**Computed values for crystals of space group P-6m2 that contain nitrogen: bulk modulus and lattice parameter a**

Using MACE-MPA-0 as implemented in MACE 0.3.16, the bulk modulus and lattice parameter a were computed for 9 crystals of space group P-6m2 that contain nitrogen. The table summarizes these values.

| crystal | bulk modulus (GPa) | a (Å) |
|---|---|---|
| W2MoN3 | 461.1 | 2.82 |
| W2Mo3N5 | 440.6 | 2.82 |
| WMo7N8 | 422.0 | 2.83 |
| TaCrMo2N4 | 370.0 | 2.86 |
| TaMoN2 | 380.1 | 2.95 |
| Nb4WC2N3 | 392.1 | 2.95 |
| TaNb4N5 | 406.4 | 2.96 |
| HfNb3N4 | 338.9 | 3.06 |
| ScHf4AlN2 | 129.7 | 3.20 |

The highest bulk modulus in the table belongs to W2MoN3 (461.1 GPa), while ScHf4AlN2 has the lowest (129.7 GPa). In general, the lattice parameter a is smaller where the bulk modulus is higher, with some exceptions. Not every pair follows this rule. With 406.4 GPa against 370.0 GPa, TaNb4N5 has a higher bulk modulus than TaCrMo2N4, but its lattice parameter a is larger: 2.96 Å compared with 2.86 Å. If the table is divided into the 4 crystals that contain tungsten and the others, the mean bulk modulus of the two groups is 429.0 GPa and 325.0 GPa respectively.